Below are 18 crystals that contain silicon with their volume per atom and density, all calculated with MACE-MPA-0 using MACE.

| crystal | structure | volume per atom (Å³) | density (g/cm³) |
|---|---|---|---|
| Si3C5 | P3m1 | 9.42 | 3.2 |
| CoNiSi2 | P4/mmm | 10.77 | 6.7 |
| Si2PN3 | P2_1 | 11.30 | 3.2 |
| CoSi | rock salt | 12.76 | 5.7 |
| Ru8Si7Ge | Cm | 13.98 | 8.0 |
| Mo5Si3 | P6_3/mcm | 14.47 | 8.1 |
| ZrTi2VSi8 | Pmm2 | 14.51 | 4.4 |
| Pd4SiGe | Pmmn | 14.92 | 9.8 |
| ZrCoMoSi2 | I-4m2 | 15.24 | 6.6 |
| Pt2SiGe | P2_1/m | 15.95 | 12.8 |
| HfSi2 | Cmcm | 16.12 | 8.1 |
| SiGeP2O | Cc | 19.63 | 3.0 |
| CeMoSi | P4/nmm | 20.16 | 7.3 |
| Si9Sn | I-4m2 | 21.79 | 2.8 |
| SrAlCdSi2 | P3m1 | 24.44 | 3.8 |
| Zr2SiGeSe8 | Pmmm | 25.23 | 5.0 |
| SiSn2 | P3m1 | 30.17 | 4.9 |
| Sr3SiSe | P3m1 | 35.34 | 3.5 |

Sr3SiSe has the largest volume per atom in the table, 35.34 Å³. Si3C5 has the smallest volume per atom, 9.42 Å³. Across this table, density and volume per atom vary without a clear connection. Density is the mean atomic mass divided by the volume per atom. With the mass in u and the volume in Å³, multiplying by 1.6605 gives g/cm³. For the 3 crystals that contain cobalt, the mean volume per atom is 12.92 Å³. For the rest it is 19.16 Å³. Calculations of this kind do not establish that all these crystals can be made, and some are known only on paper.